# Calculated density, volume per atom and band gap for crystals of space group Cmc2_1

This table holds calculated density, volume per atom and band gap for 11 crystals of space group Cmc2_1. The method was PBE, and the program was VASP 6.6.1. The mean atomic mass column follows directly from each formula.

```json
[
  {"crystal": "AlN", "density (g/cm³)": 3.2, "mean atomic mass (u)": 20.49, "volume per atom (Å³)": 10.6, "band gap (eV)": 4.1},
  {"crystal": "In2Te2O", "density (g/cm³)": 4.9, "mean atomic mass (u)": 100.17, "volume per atom (Å³)": 33.6, "band gap (eV)": 1.2},
  {"crystal": "SiC", "density (g/cm³)": 3.2, "mean atomic mass (u)": 20.05, "volume per atom (Å³)": 10.5, "band gap (eV)": 2.3},
  {"crystal": "AlIn2As3", "density (g/cm³)": 4.9, "mean atomic mass (u)": 80.23, "volume per atom (Å³)": 27.4, "band gap (eV)": 0.2},
  {"crystal": "Al2InN3", "density (g/cm³)": 4.8, "mean atomic mass (u)": 35.13, "volume per atom (Å³)": 12.2, "band gap (eV)": 2.2},
  {"crystal": "ScGa2As3", "density (g/cm³)": 4.4, "mean atomic mass (u)": 68.19, "volume per atom (Å³)": 25.5, "band gap (eV)": 1.3},
  {"crystal": "MgGe2N3", "density (g/cm³)": 4.6, "mean atomic mass (u)": 35.26, "volume per atom (Å³)": 12.7, "band gap (eV)": 0.0},
  {"crystal": "Ga2BAs3", "density (g/cm³)": 5.2, "mean atomic mass (u)": 62.50, "volume per atom (Å³)": 19.9, "band gap (eV)": 0.7},
  {"crystal": "B2As3", "density (g/cm³)": 5.2, "mean atomic mass (u)": 49.28, "volume per atom (Å³)": 15.7, "band gap (eV)": 0.0},
  {"crystal": "Al3BN2", "density (g/cm³)": 2.8, "mean atomic mass (u)": 19.96, "volume per atom (Å³)": 11.7, "band gap (eV)": 0.2},
  {"crystal": "Be2CdTe3", "density (g/cm³)": 5.4, "mean atomic mass (u)": 85.54, "volume per atom (Å³)": 26.5, "band gap (eV)": 1.9}
]
```

The largest volume per atom is that of In2Te2O, at 33.6 Å³, and the smallest is that of SiC, at 10.5 Å³. As a rule, though not in every case, the crystals with a higher mean atomic mass also have a larger volume per atom. An exception is AlN. Its mean atomic mass, 20.49 u, is higher than that of Al3BN2, 19.96 u, but its volume per atom, 10.6 Å³, is smaller than the 11.7 Å³ of Al3BN2. Mean volume per atom: 11.8 Å³ for the 4 crystals that contain nitrogen, 22.7 Å³ for the others.